Below are calculated formation energy and density of states near the Fermi level for 18 crystals of space group P-6m2. The method throughout is rev-vdW-DF2, and the code is VASP 6.6.1.

```
crystal     formation energy (eV/atom)  DOS within 0.2 eV of the Fermi level (states/eV per atom)
GaBPN                             1.50                                                      0.259
B3SbN4                            1.07                                                      0.300
Ga2BSbN4                          0.74                                                      0.239
CaSiN2                            0.66                                                      0.777
MoSbBr                            0.02                                                      1.080
MoAsBr                           -0.07                                                      0.950
RuWP2Cl2                         -0.13                                                      0.462
CaZnGeSb2                        -0.25                                                      0.334
TaMoTe4                          -0.27                                                      0.560
VMoTe4                           -0.28                                                      0.301
VFeBr2N2                         -0.29                                                      0.374
Ni2SeSO                          -0.37                                                      0.745
W2P3                             -0.38                                                      0.248
NbMoTe2Se2                       -0.57                                                      0.597
TiWSe4                           -0.77                                                      0.262
TaCrS4                           -0.96                                                      0.427
VMoS4                            -1.04                                                      0.335
ZnSnO2                           -1.21                                                      0.157
```

Do not look for a trend between the formation energy and the density of states near the Fermi level here, because the table does not show one. The highest formation energy belongs to GaBPN, with 1.50 eV/atom, and the lowest formation energy to ZnSnO2, with -1.21 eV/atom. If we take only the 3 crystals that contain boron, the formation energy averages 1.10 eV/atom. Over the remaining crystals it averages -0.39 eV/atom.